Density of states near the Fermi level and work function of films with (100) faces that contain tungsten

The density of states near the Fermi level and work function shown below were computed for 16 films with (100) faces that contain tungsten using r2SCAN in VASP. All calculations start from crystal structures that were first relaxed with PBE.

| crystal | crystal structure | film | DOS within 0.2 eV of the Fermi level (states/eV per atom) | work function (eV) |
|---|---|---|---|---|
| TaW(100) | Cmmm | 6.5 Å | 1.38 | 4.009 |
| NbW2(100) | Fmmm | 4.8 Å | 1.27 | 3.891 |
| HfW(100) | Cmmm | 11.7 Å | 1.14 | 3.748 |
| TiW2(100) | C2/m | 3.9 Å | 1.13 | 3.861 |
| VWN2(100) | Imm2 | 4.2 Å | 0.85 | 4.119 |
| WMo6(100) | C2/m | 9.0 Å | 0.74 | 3.980 |
| W2Mo(100) | C2/m | 19.1 Å | 0.72 | 3.981 |
| WSiGe(100) | Cmmm | 4.7 Å | 0.63 | 4.874 |
| W3Mo2(100) | C2/m | 19.5 Å | 0.63 | 4.357 |
| W3Si4Ge2(100) | Fmm2 | 6.9 Å | 0.56 | 4.365 |
| NbWO4(100) | Cmmm | 3.5 Å | 0.54 | 6.132 |
| IrWO4(100) | Cmmm | 6.6 Å | 0.54 | 6.006 |
| WMoN2(100) | Imm2 | 8.6 Å | 0.52 | 4.462 |
| Nb3W3Se2O10(100) | – | 11 Å, Se at the surface | 0.51 | 4.689 |
| Nb3W3S2O10(100) | – | 11 Å, S at the surface | 0.50 | 5.037 |
| TiWO4(100) | I-4m2 | 3.9 Å | 0.47 | 4.095 |

In most cases, a crystal with a larger work function than another has a lower density of states near the Fermi level. Not every pair follows this pattern. Although WSiGe(100) has a larger work function than TiWO4(100), 4.874 eV versus 4.095 eV, its density of states near the Fermi level of 0.63 states/eV per atom is higher than that of TiWO4(100), which is 0.47 states/eV per atom. Among these crystals, TaW(100) has the highest density of states near the Fermi level, at 1.38 states/eV per atom, while TiWO4(100) has the lowest, at 0.47 states/eV per atom.